Using VASP 6.6.1 with r2SCAN, I obtained substitution energy and density of states near the Fermi level for 10 tungsten-doped crystals. These are listed in the table.

```
crystal	crystal structure	defect	substitution energy (eV)	DOS within 0.4 eV of the Fermi level (states/eV per atom)
ZrHfN2	P-6m2	W-doped, cell of 36 atoms	3.63	0.261
Ti3PtSi4	Pm	W-doped, cell of 32 atoms	1.64	0.546
MoN	WC type	W-doped, cell of 36 atoms	0.44	0.546
Fe	bcc	W-doped, cell of 32 atoms	0.56	0.736
Lu8Te	P-62m	W-doped, cell of 27 atoms	2.46	0.858
Ti6Ga2C	P4/mmm	W-doped, cell of 36 atoms	0.48	0.911
Nb3Pt	Pm-3n	W-doped, cell of 32 atoms	0.70	1.039
TaCo2	cubic Laves	W-doped, cell of 24 atoms	0.51	1.039
Nb3Al	Pm-3n	W-doped, cell of 32 atoms	0.31	1.156
V5Mo	P-3m1	W-doped, cell of 36 atoms	-0.13	1.307
```

On the whole, a higher substitution energy goes with a lower density of states near the Fermi level in this table. An exception is W-doped Nb3Pt: its substitution energy (0.70 eV) is higher than that of W-doped MoN (0.44 eV), yet its density of states near the Fermi level (1.039 states/eV per atom) is higher than that of W-doped MoN (0.546 states/eV per atom). The largest value of substitution energy in this set, 3.63 eV, is that of W-doped ZrHfN2. The smallest, -0.13 eV, is that of W-doped V5Mo. The defects are neutral, and their energies are for atoms exchanged with the pure elements.